# Data on point defects in crystals that contain molybdenum: change in volume per atom and distance to the site's neighbours

Calculations with rev-vdW-DF2 in VASP 6.6.1 provided the change in volume per atom and distance to the site's neighbours for the 11 point defects in crystals that contain molybdenum in the following table.

```
crystal    crystal structure                                                                defect  change in volume (%)  mean distance to neighbours (Å)
WMoTe3Se                P3m1                                                              16.7% As                -4.075                             2.53
W2Mo2SeS7               P3m1                                                               14.3% P                -0.805                             2.44
W3MoSe5S3               P3m1                                             P-doped, cell of 36 atoms                -0.748                             2.43
NbMoSe4                P-6m2                                                              6.25% Sb                -0.719                             2.75
WMoTeSe3                P3m1                                            Fe-doped, cell of 36 atoms                -0.371                             2.45
WMoSeS3                  R3m  As-doped, −1.5% biaxial strain in the (0001) plane, cell of 24 atoms                -0.292                             2.57
WMoTe4                 P-3m1                                            Nb-doped, cell of 36 atoms                 0.307                             2.77
WMoTe3S                 P3m1                                                               16.7% I                 0.423                             2.85
VMo3Te6S2               Pmm2                                                              16.7% Bi                 0.679                             2.90
Nb2WMoS8               P-6m2                                            Br-doped, cell of 36 atoms                 0.935                             2.65
MoTe2               P6_3/mmc                                            Ca-doped, cell of 24 atoms                 3.316                             2.97
```

The change in volume per atom ranges from -4.075 % for WMoTe3Se with 16.7% As to 3.316 % for Ca-doped MoTe2. In general, a larger distance to the site's neighbours goes with a larger change in volume per atom in this table, though not in every case. This does not hold for WMoTe3Se with 16.7% As and P-doped W3MoSe5S3. The distance to the site's neighbours of WMoTe3Se with 16.7% As is larger (2.53 Å against 2.43 Å), while its change in volume per atom is smaller (-4.075 % against -0.748 %). NbMoSe4 with 6.25% Sb and As-doped WMoSeS3 also depart from the tendency. The distance to the site's neighbours of NbMoSe4 with 6.25% Sb is larger (2.75 Å versus 2.57 Å), but its change in volume per atom of -0.719 % is smaller than the -0.292 % of As-doped WMoSeS3. A mean change in volume per atom of -1.168 % holds for the 6 crystals that contain selenium, against 1.132 % for all others.